This table presents the band gaps of 17 crystals that contain oxygen. The values were computed with WC using GPAW. The atomic positions and cell shapes had been optimized beforehand with r2SCAN. The column for mean atomic mass follows from the formula of each crystal and does not depend on the calculations.

| crystal | structure | mean atomic mass (u) | band gap (eV) |
|---|---|---|---|
| HfSnO4 | Pnc2 | 60.2 | 3.02 |
| SnO2 | rutile | 50.2 | 0.96 |
| Al6WO12 | R-3 | 28.3 | 3.10 |
| CsO | Immm | 74.5 | 1.75 |
| Ba2CuCl2O2 | I4/mmm | 63.0 | 0.00 |
| SrCaZrHfO6 | F-43m | 49.3 | 3.44 |
| CuBO2 | P2_1/c | 26.6 | 1.55 |
| KNaNb2O6 | R3 | 34.4 | 2.37 |
| Ba3HfSn2O9 | P4/mmm | 64.8 | 1.50 |
| ZnSn2O3 | C2/m | 58.5 | 1.29 |
| Ba2NbO4 | I4/mmm | 61.7 | 0.00 |
| SiGeAs2O | P2_1 | 53.3 | 0.86 |
| LaLuTa2O8 | P2 | 67.0 | 3.95 |
| YAlO3 | Imma | 32.8 | 4.27 |
| Cu2O | Pn-3m | 47.7 | 0.52 |
| TaNbO4 | Cmmm | 56.3 | 0.00 |
| HfO2 | Pca2_1 | 70.2 | 4.32 |

With band gaps of 4.27 eV and 4.32 eV, YAlO3 and HfO2 are almost alike in this respect, whereas their mean atomic masses, 32.8 u and 70.2 u, are clearly apart. In these data the mean atomic mass shows no consistent dependence on the band gap.